### Computed values for crystals of space group I2_12_12_1 that contain phosphorus: lattice parameter b and lattice parameter a

Using MACE-MPA-0 as implemented in MACE 0.3.16, the lattice parameter b and lattice parameter a were computed for 9 crystals of space group I2_12_12_1 that contain phosphorus. The table summarizes these values.

| crystal | b (Å) | a (Å) |
|---|---|---|
| InCuPI | 6.144 | 5.994 |
| MgGeAsP | 5.980 | 5.874 |
| CdSiAsP | 5.902 | 5.829 |
| MgSiAsP | 5.926 | 5.809 |
| ZnSnAsP | 5.837 | 5.804 |
| ZnSiSbP | 5.790 | 5.665 |
| ZnSiAsP | 5.588 | 5.580 |
| AlBSbP | 5.355 | 5.247 |
| InBAsP | 5.112 | 5.146 |

A larger lattice parameter b usually goes together with a larger lattice parameter a in this table. A case that does not fit is that of MgSiAsP and CdSiAsP. The lattice parameter b is 5.926 Å for MgSiAsP and 5.902 Å for CdSiAsP, and the lattice parameter a is 5.809 Å and 5.829 Å, so the crystal with the larger lattice parameter b here has the smaller lattice parameter a. Among the crystals in the table, InCuPI has the largest lattice parameter a, at 5.994 Å, and InBAsP the smallest, at 5.146 Å. Calculations of this kind do not show whether all of these crystals can be made, and some of them exist only on paper.